## Calculated formation energy and density of crystals that contain antimony

This table gives 10 crystals that contain antimony and their formation energy and density. All values come from PBEsol calculations run in the unnamed plane-wave code.

```
crystal	formation energy (eV/atom)	density (g/cm³)
Zn3Sb2 (Pn-3m)	0.178	6.001
Al2GaInSb4 (P3m1)	-0.086	4.968
In6Sb3As2P (P3m1)	-0.102	5.542
AlIn2Sb2P (P3m1)	-0.127	4.978
Al5In2Sb3AsP3 (Cm)	-0.257	4.184
Al2Ga4SbAs5 (Pm)	-0.286	4.838
Na4HgSb2 (R-3m)	-0.342	3.827
KSbS2 (C2/c)	-0.755	3.260
HoNiSb (half-Heusler)	-0.844	9.327
NbSbO4 (I-4m2)	-2.008	5.203
```

Of the crystals in the table, Zn3Sb2 has the highest formation energy, at 0.178 eV/atom. NbSbO4 has the lowest, at -2.008 eV/atom. The density does not follow the formation energy in any clear way here. The mean formation energy is -0.143 eV/atom for the 4 crystals that contain indium. It is -0.676 eV/atom for the rest.